# Results for crystals that contain sodium: band gap and effective electron mass

This brief records the band gap and effective electron mass calculated for 15 crystals that contain sodium. All values came from r2SCAN calculations run in Quantum ESPRESSO 7.5. The crystal structures had been relaxed with PBEsol before these calculations.

| crystal | structure | band gap (eV) | electron mass (mₑ) |
|---|---|---|---|
| NaAgBr2 | P4/mmm | 1.498 | 0.243 |
| NaSrP | P-62m | 1.762 | 0.273 |
| NaI | rock salt | 4.528 | 0.285 |
| NaCaP | P-62m | 1.738 | 0.306 |
| NaBr | rock salt | 4.941 | 0.322 |
| Na3BrO | Pm-3m | 2.521 | 0.323 |
| Na3ClO | Pm-3m | 2.658 | 0.377 |
| BaNaP | P-62m | 1.211 | 0.389 |
| NaCl | rock salt | 5.944 | 0.400 |
| Na3AgS2 | Ibam | 2.711 | 0.410 |
| NaAgF2 | P4/mmm | 0.959 | 0.471 |
| CsNaS | P4/nmm | 3.075 | 0.633 |
| NaLaTi2O6 | P4/mmm | 2.512 | 0.637 |
| NaO | P-62m | 2.399 | 0.714 |
| NaBrO3 | P2_13 | 4.909 | 2.070 |

Of all entries, NaCl gave the largest band gap (5.944 eV) and NaAgF2 the smallest (0.959 eV). Across the entries, the band gap and the effective electron mass varied without a clear pattern between them.

Down one group of the periodic table, the band gap fell steadily: NaCl 5.944 eV, NaBr 4.941 eV, NaI 4.528 eV. The mean band gap was 1.570 eV for the 3 crystals that contain phosphorus and 3.221 eV for all other entries.